The table lists the volume per atom and density of 9 crystals of three elements, calculated with LDA in VASP.

| crystal | structure | volume per atom (Å³) | density (g/cm³) |
|---|---|---|---|
| Nb3CN2 | R32 | 10.67 | 8.26 |
| Ba2PbO4 | I4/mmm | 17.39 | 7.45 |
| LiCu2Sn | P6_3/mmc | 14.24 | 7.37 |
| LaEuGe4 | P6/mmm | 21.96 | 7.33 |
| HgCdSe2 | R3m | 27.76 | 7.04 |
| GeSn2Te3 | P-3m1 | 28.63 | 6.70 |
| Al2GaAs3 | Imm2 | 22.38 | 4.31 |
| Na2Mg3Te4 | P-43m | 32.20 | 3.61 |
| TiSiO4 | P321 | 18.42 | 2.10 |

As a tendency, crystals with a higher density showed a smaller volume per atom. This did not hold for HgCdSe2 and TiSiO4. HgCdSe2 had a higher density (7.04 g/cm³, against 2.10 g/cm³ for TiSiO4), and yet its volume per atom was larger: 27.76 Å³ against 18.42 Å³. HgCdSe2 was denser than TiSiO4 although it had the larger volume per atom, because its atoms were heavier on average (117.74 u against 23.32 u). The lowest density in the table belonged to TiSiO4 (2.10 g/cm³), the highest to Nb3CN2 (8.26 g/cm³).